For 9 crystals of space group P3m1 that contain hydrogen, the density, lattice parameter c and volume per atom were calculated with LDA, using VASP, and are collected in the following table. No calculation was needed for the mean atomic mass, since it follows from the formula.

```
crystal  density (g/cm³)  c (Å)  volume per atom (Å³)  mean atomic mass (u)
CaAlSiH            2.463  4.458                 16.21                 24.04
SrGaSiH            4.424  4.771                 17.49                 46.61
SrAlSiH            3.335  4.726                 17.89                 35.92
SrGaGeH            5.333  4.789                 17.98                 57.75
AlGePbH            7.090  4.730                 18.02                 76.95
SrAlGeH            4.282  4.766                 18.25                 47.06
BaAlSiH            4.049  5.015                 19.83                 48.35
BaAlGeH            4.897  5.031                 20.17                 59.49
SrGaSnH            5.588  4.945                 20.58                 69.27
```

The mean atomic mass and the density broadly rise together: the crystals with a higher mean atomic mass mostly have a higher density. An exception is seen with BaAlSiH and SrGaSiH: BaAlSiH has the higher mean atomic mass (48.35 u against 46.61 u), yet its density (4.049 g/cm³) is lower than that of SrGaSiH (4.424 g/cm³). The lower density of BaAlSiH compared with SrGaSiH is explained by the volume per atom, which is 19.83 Å³ for BaAlSiH and 17.49 Å³ for SrGaSiH. Since density is mean atomic mass over volume per atom, this more than makes up for the heavier atoms of BaAlSiH. Averaged over the 4 crystals that contain silicon, the density comes to 3.568 g/cm³. The other crystals give a mean of 5.438 g/cm³. The density ranges from 2.463 g/cm³ for CaAlSiH to 7.090 g/cm³ for AlGePbH. When one element is exchanged for heavier members of the same group, as in CaAlSiH 2.463 g/cm³, SrAlSiH 3.335 g/cm³, BaAlSiH 4.049 g/cm³, the density rises at each step.